The following 12 crystals that contain yttrium are listed with their volume per atom and density, as calculated in UPET with PET-OMAD-S. Unlike the other values, the mean atomic mass is not computed. It is derived from the formula.

```
crystal               mean atomic mass (u)  volume per atom (Å³)  density (g/cm³)
YVAl6 (I4mm)                         37.72                16.685             3.75
YH2 (fluorite)                       30.31                11.391             4.42
Y2Sc6AlInN10 (P1)                    36.47                11.687             5.18
YAl2GaN4 (I4/mmm)                    33.58                10.479             5.32
Y2AlN3 (P-3m1)                       41.14                12.253             5.57
YCu2Si2 (I4/mmm)                     54.43                15.261             5.92
Y3Mg3Ag2Au (Amm2)                    83.59                22.328             6.22
LaYO3 (P-3m1)                        55.16                14.728             6.22
YGaGe (P-62m)                        77.09                20.185             6.34
Y2AlIn2N5 (R-3m)                     50.45                12.373             6.77
YAuSn (half-Heusler)                134.86                24.369             9.19
YZnAu (I4mm)                        117.09                19.723             9.86
```

As a tendency, mean atomic mass is higher in crystals whose volume per atom is larger. One exception: YVAl6, with volume per atom 16.685 Å³, has a mean atomic mass of 37.72 u, while LaYO3, with volume per atom 14.728 Å³, has 55.16 u. So YVAl6 has the larger volume per atom but its mean atomic mass is lower.